# Table of volume per atom, maximum zone-centre phonon frequency without LO shift and minimum optical phonon frequency for crystals that contain gold

The volume per atom, maximum zone-centre phonon frequency without LO shift and minimum optical phonon frequency given here for 8 crystals that contain gold are results of r2SCAN calculations carried out with VASP 6.6.1.

\begin{tabular}{lrrr}
\hline
crystal & volume per atom (Å³) & max. phonon at Γ, no LO shift (cm⁻¹) & min. optical phonon at Γ (cm⁻¹) \\
\hline
ThAl2Au2 (P4/nmm) & 20.097 & 338.48 & 61.1 \\
ThAu2 (P6/mmm) & 22.739 & 143.12 & 63.0 \\
TiAu4 (I4/m) & 16.986 & 203.88 & 65.7 \\
Hf2Au (I4/mmm) & 20.171 & 169.47 & 80.4 \\
AgAu3 (Cu3Au type) & 17.449 & 149.70 & 82.5 \\
Ag3Au (Cu3Au type) & 17.338 & 160.07 & 96.3 \\
CrAuO2 (R-3m) & 12.061 & 652.48 & 114.9 \\
MnAuSb (half-Heusler) & 22.076 & 136.07 & 122.4 \\
\hline
\end{tabular}

A volume per atom of 22.739 Å³ is calculated for ThAu2, the largest value in the table. The smallest, 12.061 Å³, belongs to CrAuO2. The maximum zone-centre phonon frequency without LO shift mostly decreases as the volume per atom increases. This does not hold for ThAl2Au2 and Ag3Au. The volume per atom of ThAl2Au2 is larger, 20.097 Å³ against 17.338 Å³, while its maximum zone-centre phonon frequency without LO shift is higher, 338.48 cm⁻¹ against 160.07 cm⁻¹. Hf2Au and AgAu3 also run counter to the tendency, since for Hf2Au a larger volume per atom (20.171 Å³ vs. 17.449 Å³ for AgAu3) is accompanied by a higher maximum zone-centre phonon frequency without LO shift (169.47 cm⁻¹ vs. 149.70 cm⁻¹ for AgAu3).